Computed elastic constant C13, transverse speed of sound, elastic constant C12 and elastic constant C33 for crystals of space group P4/mmm

Calculated values of elastic constant C13, transverse speed of sound, elastic constant C12 and elastic constant C33 for 10 crystals of space group P4/mmm are collected in the table. All calculations used MACE-MPA-0 and were run in MACE.

| crystal | C13 (GPa) | transverse speed of sound (km/s) | C12 (GPa) | C33 (GPa) |
|---|---|---|---|---|
| HfTiN2 | 142 | 3.74 | 208.3 | 518.08 |
| VWGe4 | 62 | 3.31 | 94.9 | 277.21 |
| ZrHf3N4 | 160 | 3.25 | 225.0 | 505.76 |
| Li5HfAs2N | 30 | 3.20 | 25.1 | 212.34 |
| Co4Ni5Mo3 | 155 | 3.06 | 164.2 | 297.34 |
| Al4CuIr | 73 | 3.01 | 43.5 | 257.62 |
| Fe2NiCuPt4 | 181 | 2.34 | 126.0 | 254.07 |
| TaNbRu2 | 143 | 2.32 | 121.6 | 360.61 |
| Ca2SnPBr3 | 14 | 2.06 | 13.6 | 69.61 |
| La2GaCu | 42 | 1.75 | 34.0 | 63.89 |

Among these crystals, the transverse speed of sound is highest for HfTiN2 (3.74 km/s) and lowest for La2GaCu (1.75 km/s). Crystals with a higher transverse speed of sound tend to have a higher elastic constant C33 as well.

Li5HfAs2N is an exception: its transverse speed of sound is higher than that of TaNbRu2 (3.20 km/s against 2.32 km/s), yet its elastic constant C33 is lower (212.34 GPa against 360.61 GPa). The 3 crystals that contain hafnium have a mean transverse speed of sound of 3.40 km/s, the others one of 2.55 km/s.